This section reports calculated minimum direct gap, ionisation energy and electron affinity for 8 films with (001) faces that contain oxygen. All values were obtained with r2SCAN as implemented in the unnamed plane-wave code.

| crystal | crystal structure | film | minimum direct gap (eV) | ionisation energy (eV) | electron affinity (eV) |
|---|---|---|---|---|---|
| TiO2(001) | Pnma | 9.0 Å | 3.217 | 6.92 | 3.8 |
| Mg3Zn2O5(001) | Immm | 15.1 Å | 1.881 | 5.94 | 4.1 |
| WPbO4(001) | I4_1/a | 11.9 Å | 3.629 | 7.42 | 3.9 |
| ZrO2(001) | Pnma | 19.4 Å | 4.398 | 6.40 | 2.1 |
| HfO2(001) | rutile | 14.6 Å | 4.241 | 5.84 | 1.6 |
| In2WO6(001) | P4_2/mnm | 9.6 Å | 2.045 | 5.16 | 3.1 |
| SnO2(001) | Pbcn | 7.9 Å | 1.176 | 7.49 | 6.3 |
| Na2Be2O3(001) | P2_1/c | 12.3 Å | 3.658 | 4.84 | 1.2 |

Crystals with a larger minimum direct gap tend to have a smaller electron affinity, although the relation is not strict. Not every pair follows the trend, however. WPbO4(001) has a larger minimum direct gap than In2WO6(001), with 3.629 eV compared with 2.045 eV, but its electron affinity of 3.9 eV is larger than the 3.1 eV of In2WO6(001). Of the crystals in the table, ZrO2(001) has the largest minimum direct gap at 4.398 eV, and SnO2(001) the smallest at 1.176 eV.